# Results for films that contain niobium: work function and density of states near the Fermi level

Listed below are 8 films that contain niobium with their work function and density of states near the Fermi level. All values were calculated with r2SCAN+rVV10 in VASP 6.6.1. All structures used here had first been relaxed with r2SCAN.

| crystal | crystal structure | film | work function (eV) | DOS within 0.2 eV of the Fermi level (states/eV per atom) |
|---|---|---|---|---|
| NbNi3(100) | Pmmn | 8.4 Å | 4.850 | 0.72 |
| NbAlRu2(110) | P4/mmm | 6.5 Å | 4.745 | 0.71 |
| NbAl3(100) | I4/mmm | 9.6 Å | 4.448 | 0.41 |
| NbSi2(0001) | P6_222 | 10.9 Å | 4.133 | 0.73 |
| NbMo2(10-10) | P-3m1 | 15.5 Å | 4.063 | 0.67 |
| NbN(10-10) | NiAs type | 12.8 Å | 3.790 | 0.35 |
| HfTaNbC3(010) | Imm2 | 9.0 Å | 3.467 | 0.23 |
| NbAlN2(11-20) | R-3m | 8.7 Å | 3.423 | 0.16 |

A tendency can be seen for the work function to be larger where the density of states near the Fermi level is higher. This does not hold for NbSi2(0001) and NbAlRu2(110). The density of states near the Fermi level of NbSi2(0001) is higher (0.73 states/eV per atom against 0.71 states/eV per atom), but its work function is smaller, at 4.133 eV against 4.745 eV. Of all crystals listed, NbNi3(100) has the largest work function, at 4.850 eV, and NbAlN2(11-20) the smallest, at 3.423 eV.